## Calculated density, density of states near the Fermi level and volume per atom, crystals that contain tin

I computed density, density of states near the Fermi level and volume per atom for 10 crystals that contain tin with revPBE, using GPAW. The results are in the table. The mean atomic mass is not a calculated result. It follows from the formula. Some of these crystals exist only on paper. Whether all of them can be made is not something these calculations show.

```
crystal     structure  density (g/cm³)  mean atomic mass (u)  DOS within 0.2 eV of the Fermi level (states/eV per atom)  volume per atom (Å³)
MgSnS2         P4/mmm            3.871                  51.8                                                       0.05                 22.21
Li2Y2MgSn       P-6m2            3.690                  55.8                                                       0.95                 25.10
Ti3Sn      Cu3Au type            5.915                  65.6                                                       1.42                 18.41
SiSn            P-3m1            4.333                  73.4                                                       0.28                 28.13
GeSn2C            R3m            5.763                  80.5                                                       0.19                 23.20
Ni2PdSn         F-43m            9.719                  85.6                                                       0.70                 14.63
LiMgPtSn        F-43m            8.202                  86.3                                                       0.28                 17.46
Cu2AgSn         F-43m            8.679                  88.4                                                       0.23                 16.92
InAuPtSn        F-43m           12.582                 156.4                                                       0.52                 20.64
Pt3Sn      Cu3Au type           17.275                 176.0                                                       0.30                 16.92
```

The volume per atom is largest for SiSn, with 28.13 Å³, and smallest for Ni2PdSn, with 14.63 Å³. A higher density tends to go with a smaller volume per atom, though not in every case.

InAuPtSn and LiMgPtSn go against this. InAuPtSn has the higher density (12.582 g/cm³ against 8.202 g/cm³), yet its volume per atom is larger: 20.64 Å³ against 17.46 Å³. I note that InAuPtSn has the larger volume per atom and still the higher density. The reason is the mass of its atoms, 156.4 u on average compared with 86.3 u for LiMgPtSn.